The table below lists 6 crystals that contain nickel with their net spin moment per atom and band gap, all calculated with r2SCAN in GPAW. The crystal structures used here had been relaxed beforehand with rev-vdW-DF2.

| crystal | structure | net moment per atom (μB) | band gap (eV) |
|---|---|---|---|
| NiPS3 | C2/m | 0.0 | 1.4 |
| NiH2O2 | P-3m1 | 0.4 | 2.6 |
| NiI2 | CdI2 type | 0.7 | 1.0 |
| NiI2 | R-3m | 0.7 | 0.9 |
| NiCl2 | R-3m | 0.7 | 2.2 |
| FeNiSe2 | P-4m2 | 0.8 | 0.0 |

As a rule of thumb for this table, the larger the band gap, the smaller the net spin moment per atom, although the trend is not strict. The trend does not hold for NiH2O2 and NiPS3. The band gap is 2.6 eV for NiH2O2 and 1.4 eV for NiPS3, while the net spin moment per atom is 0.4 μB for NiH2O2, which is larger than the 0.0 μB of NiPS3. The band gap is largest for NiH2O2 (2.6 eV) and smallest for FeNiSe2 (0.0 eV).